## Onset of strong absorption and refractive index at 589 nm of crystals of three elements

This table gives calculated onset of strong absorption and refractive index at 589 nm of 7 crystals of three elements. The calculations were done with r2SCAN (shifted to the DD-PBE0 gap) in VASP 6.6.1.

```
crystal          onset of absorption above 10 per μm (eV)  refractive index at 589 nm
SiC2N4 (Pn-3m)                                        7.6                        1.52
B2AsP (P-4m2)                                         4.0                        3.10
MgSiP2 (I-42d)                                        3.4                        3.04
PbTiO3 (P4mm)                                         4.8                        2.40
BaTiO3 (P4mm)                                         4.2                        2.31
Zn2SiO4 (I-42d)                                       6.7                        1.66
Zn2GeO4 (I-42d)                                       5.1                        1.76
```

- The refractive index at 589 nm ranges from 1.52 for SiC2N4 to 3.10 for B2AsP.
- In general, the onset of strong absorption decreases as the refractive index at 589 nm increases, though not in every case.
- The trend does not always hold. B2AsP has a higher refractive index at 589 nm than MgSiP2 (3.10 against 3.04), yet its onset of strong absorption is higher: 4.0 eV compared with 3.4 eV.